Here we compare 10 crystals of the Cu3Au type that contain gold. For each, the table gives the Poisson's ratio, Grüneisen parameter, lattice parameter a and Debye temperature. These were calculated with PET-OMAD-S, using UPET.

\begin{tabular}{lrrrr}
\hline
crystal & Poisson's ratio & Grüneisen parameter at 300 K & a (Å) & elastic Debye temperature (K) \\
\hline
CdAu3 & 0.43 & 2.887 & 4.12 & 138 \\
AgAu3 & 0.41 & 2.891 & 4.07 & 169 \\
Au3Pt & 0.43 & 2.945 & 4.03 & 157 \\
Au3Pd & 0.41 & 2.743 & 4.02 & 183 \\
Au3Rh & 0.42 & 2.923 & 4.00 & 175 \\
LiAu3 & 0.34 & 2.229 & 3.98 & 217 \\
CuAu3 & 0.40 & 3.082 & 3.97 & 190 \\
AuPt3 & 0.42 & 2.379 & 3.95 & 187 \\
AuPd3 & 0.39 & 2.231 & 3.93 & 229 \\
Cu3Au & 0.36 & 2.534 & 3.71 & 281 \\
\hline
\end{tabular}

A higher Poisson's ratio usually means a lower Debye temperature in this table. The link is a tendency, not an exact one. Compare AuPt3 with AgAu3. The Poisson's ratio of AuPt3 is higher, 0.42 against 0.41. But the Debye temperature of AuPt3 is higher, 187 K against 169 K.